### Calculated densities of states near the Fermi level for crystals that contain mercury

Calculations with rSCAN in VASP supplied the densities of states near the Fermi level shown for the 10 crystals that contain mercury in this table. The crystal structures used here had been relaxed beforehand with r2SCAN. No calculation lies behind the mean atomic mass, which is determined by the composition given in the formula.

\begin{tabular}{lrr}
\hline
crystal & mean atomic mass (u) & DOS within 0.2 eV of the Fermi level (states/eV per atom) \\
\hline
HgPdPb4 (I422) & 189 & 0.394 \\
Hg3SnTe2Se2 (Pmmm) & 142 & 0.269 \\
Hg2Ge2Sb3P (C2) & 118 & 0.023 \\
NaHg (CsCl type) & 112 & 0.405 \\
NaHg (Cmcm) & 112 & 0.352 \\
NaHg (R-3m) & 112 & 0.415 \\
ZnHgTeS (R3m) & 106 & 0.051 \\
HgRuP2 (R3m) & 91 & 0.745 \\
Cu2HgPbS4 (I-42m) & 83 & 0.239 \\
AlHgO2 (R-3m) & 65 & 0.358 \\
\hline
\end{tabular}

Whatever the density of states near the Fermi level, the mean atomic mass varies without any evident dependence on it in this set. The highest density of states near the Fermi level in the set belongs to HgRuP2 (0.745 states/eV per atom), and the lowest belongs to Hg2Ge2Sb3P (0.023 states/eV per atom).